### Calculated formation energy, volume per atom and density for crystals of two elements

Here are 8 crystals of two elements with their formation energy, volume per atom and density. The values come from PBE+D4 calculations run in CP2K 2026.2.

```
crystal           formation energy (eV/atom)  volume per atom (Å³)  density (g/cm³)
CuO (P4_2/mmc)                       -0.5782                  11.1              6.0
LaH2 (fluorite)                      -0.7430                  14.5              5.4
CdCu2 (P6_3/mmc)                      0.0236                  14.5              9.1
CaGa5 (F-43m)                        -0.1570                  19.8              5.4
SrO (P6_3/mmc)                       -2.7290                  20.8              4.1
Sb2S3 (C2/m)                         -0.3203                  23.8              4.7
CaHg5 (F-43m)                        -0.1466                  25.7             11.2
AgSb2 (P2_1/c)                        0.1577                  29.4              6.6
```

The highest formation energy belongs to AgSb2 (0.1577 eV/atom), the lowest to SrO (-2.7290 eV/atom). There is a rough trend. A higher formation energy usually comes with a higher density. AgSb2 and CaHg5 go against this. AgSb2 has the higher formation energy of the two (0.1577 eV/atom against -0.1466 eV/atom), yet its density is lower: 6.6 g/cm³ against 11.2 g/cm³.